A comparison of minimum optical phonon frequency and band gap in crystals that contain hafnium

For this report, 7 crystals that contain hafnium were studied. Their minimum optical phonon frequency and band gap, as calculated with PBEsol in CP2K, are shown in the table.

```
crystal                min. optical phonon at Γ (cm⁻¹)  band gap (eV)
Hf2As2S (P-3m1)                                   31.7            0.2
HfNiSi (half-Heusler)                            247.8            0.7
Hf4PdPt3Ge4 (P-43m)                              100.7            1.0
HfNbIr2O8 (C2/m)                                 -25.8            0.0
HfSn3O8 (R-3)                                   -107.1            1.5
HfWN2 (P-6)                                      140.4            0.0
LuHf (WC type)                                    70.2            0.0
```

Among these crystals, the minimum optical phonon frequency is highest for HfNiSi (247.8 cm⁻¹) and lowest for HfSn3O8 (-107.1 cm⁻¹). Comparing the minimum optical phonon frequency with the band gap does not show a clear pattern in this table.

A negative entry in the phonon table should be read as an imaginary frequency. Its presence tells us that this form of the structure is not stable.